# A comparison of lattice parameter a, Poisson's ratio and Young's modulus in crystals of space group P2/m that contain tellurium

The table below lists the lattice parameter a, Poisson's ratio and Young's modulus of 7 crystals of space group P2/m that contain tellurium, calculated with PET-OMat-S+D3(BJ) in UPET.

| crystal | a (Å) | Poisson's ratio | Young's modulus (GPa) |
|---|---|---|---|
| LiInBi8Te14 | 7.565 | 0.30 | 50 |
| BiSbTe3 | 7.532 | 0.30 | 43 |
| Bi2Sb2Te5Se | 7.438 | 0.31 | 45 |
| Sb4Te5Se | 7.324 | 0.27 | 39 |
| BiSbTeSe2 | 7.278 | 0.28 | 47 |
| CaYScTe2Se2 | 6.904 | 0.23 | 68 |
| CaSc2Te2Se2 | 6.805 | 0.24 | 70 |

The largest lattice parameter a in the table belongs to LiInBi8Te14, with 7.565 Å. At the other end of the range lies CaSc2Te2Se2, with 6.805 Å. A positive relation between Poisson's ratio and lattice parameter a is apparent. Crystals whose Poisson's ratio is higher generally have a larger lattice parameter a, though not in every case.

An exception is Bi2Sb2Te5Se. Its Poisson's ratio (0.31) is higher than that of LiInBi8Te14 (0.30), yet its lattice parameter a, 7.438 Å, is smaller than the 7.565 Å of LiInBi8Te14. The 4 crystals that contain bismuth have a mean lattice parameter a of 7.453 Å, compared with 7.011 Å for the remaining ones.